For 9 crystals of space group I4/mmm, the Fermi velocities were calculated with r2SCAN, using GPAW 26.7.0, and the results are collected in the following table. The geometries were not optimised in this step, having previously been relaxed with PBE. It should be kept in mind that the mean atomic mass is determined by the formula, not by the calculations.

| crystal | mean atomic mass (u) | mean Fermi velocity (×10⁵ m/s) |
|---|---|---|
| CoSi2 | 38.4 | 6.894 |
| ScCu2 | 57.3 | 5.391 |
| PtGe2 | 113.4 | 6.390 |
| TiGa3 | 64.3 | 5.896 |
| ScAg2 | 86.9 | 5.491 |
| ScAu2 | 146.3 | 6.013 |
| Si2Sn | 58.3 | 12.259 |
| TaAl2Pt | 107.5 | 3.728 |
| MoGe2 | 80.4 | 4.027 |

Si2Sn stands at the upper end of the range, with a Fermi velocity of 12.259 ×10⁵ m/s, and TaAl2Pt at the lower end, with 3.728 ×10⁵ m/s. Within this set of crystals, the Fermi velocity does not appear to depend on the mean atomic mass in any systematic way.